The net spin moment per atom and lattice parameter a of 17 crystals of space group Pmmm that contain nickel were computed with PBE. GPAW was used for all runs, and the table shows the results.

```
crystal    net moment per atom (μB)  a (Å)
Ni3Cu                          0.40   2.51
MnNi3                          1.26   2.59
AlCo2Ni                        0.70   2.60
Co2NiPt                        1.18   2.61
Ni3Pd                          0.60   2.62
MnFeNi2                        1.87   2.63
Ni3Pt                          0.61   2.64
Fe2NiPt                        1.63   2.65
CoNiPt2                        0.84   2.70
NiAg2Pd                        0.12   2.80
Fe3Ni3Si2                      0.81   3.45
MnFeNiPd                       1.85   3.65
FeNiPdPt                       1.18   3.68
MnCoNiPd                       1.48   3.68
MnCoNiPt                       1.39   3.68
NbCoNiIr                       0.17   3.71
MnNiPdPt                       1.21   3.71
```

Ni3Pd and MnFeNi2 are close in lattice parameter a, at 2.62 Å and 2.63 Å. In net spin moment per atom they are far apart, at 0.60 μB and 1.87 μB. In this table, the lattice parameter a and the net spin moment per atom show no clear relation. The mean lattice parameter a is 3.36 Å for the 6 crystals that contain palladium, and 2.89 Å for the others.